**Crystals of two elements: calculated maximum zone-centre phonon frequency without LO shift, lattice thermal conductivity at 300 K, Young's modulus and longitudinal speed of sound**

I calculated maximum zone-centre phonon frequency without LO shift, lattice thermal conductivity at 300 K, Young's modulus and longitudinal speed of sound for 8 crystals of two elements with r2SCAN, using the unnamed plane-wave code. The results are collected in the table below.

| crystal | structure | max. phonon at Γ, no LO shift (cm⁻¹) | lattice thermal conductivity at 300 K (W/(m K)) | Young's modulus (GPa) | longitudinal speed of sound (km/s) |
|---|---|---|---|---|---|
| SiGe | zinc blende | 415 | 136 | 153 | 6.6 |
| Si5Ge3 | P-43m | 474 | 88 | 156 | 7.0 |
| MgO | rock salt | 399 | 59 | 319 | 9.8 |
| ZnS | wurtzite | 339 | 38 | 92 | 5.5 |
| GeO2 | Pbcn | 821 | 29 | 375 | 8.5 |
| HfO2 | Pca2_1 | 741 | 11 | 303 | 6.0 |
| CdTe | zinc blende | 136 | 6 | 38 | 3.2 |
| GeTe | R3m | 158 | 4 | 57 | 3.3 |

- The largest value of Young's modulus in this set, 375 GPa, is that of GeO2. The smallest, 38 GPa, is that of CdTe.
- The Young's modulus and the longitudinal speed of sound tend to rise together: a higher Young's modulus usually comes with a higher longitudinal speed of sound.
- This does not hold for GeO2 and MgO. Although GeO2 has the higher Young's modulus (375 GPa against 319 GPa), its longitudinal speed of sound of 8.5 km/s is lower than that of MgO, 9.8 km/s.
- I separated the 3 crystals that contain oxygen from the rest. Their mean Young's modulus is 332 GPa, that of the rest 99 GPa.